# Crystals that contain sulfur: extinction coefficient at 193 nm, reflectance at 589 nm and refractive index at 193 nm

Below are the extinction coefficient at 193 nm, reflectance at 589 nm and refractive index at 193 nm of 8 crystals that contain sulfur. All values come from LDA calculations run in GPAW. The crystal structures were relaxed beforehand with r2SCAN.

```
crystal              extinction coefficient at 193 nm  reflectance at 589 nm (%)  refractive index at 193 nm
Ga2TeSeS (Cc)                                    1.97                       29.9                        1.76
CuInS2 (P-4m2)                                   1.73                       26.5                        1.89
In4Cu4Se5S3 (Imm2)                               1.87                       28.2                        1.95
Ag2HgSnSe2S2 (Fmm2)                              1.82                       27.4                        1.95
CaAgAuSiS4 (C2)                                  1.75                       26.3                        1.96
Ag2HgSnSe2S2 (C2)                                1.81                       27.9                        1.98
CaAu2SiS4 (I222)                                 1.71                       26.3                        2.06
AlCuS2 (I-42d)                                   2.03                       25.2                        2.92
```

A higher reflectance at 589 nm is, as a rule, accompanied by a lower refractive index at 193 nm. The tendency does not hold for Ag2HgSnSe2S2 (C2) and CuInS2. Although the reflectance at 589 nm of Ag2HgSnSe2S2 (C2), 27.9 %, is higher than that of CuInS2, 26.5 %, its refractive index at 193 nm of 1.98 is higher than the 1.89 of CuInS2. Some of these crystals exist only on paper. Calculations like these do not show whether they can be made.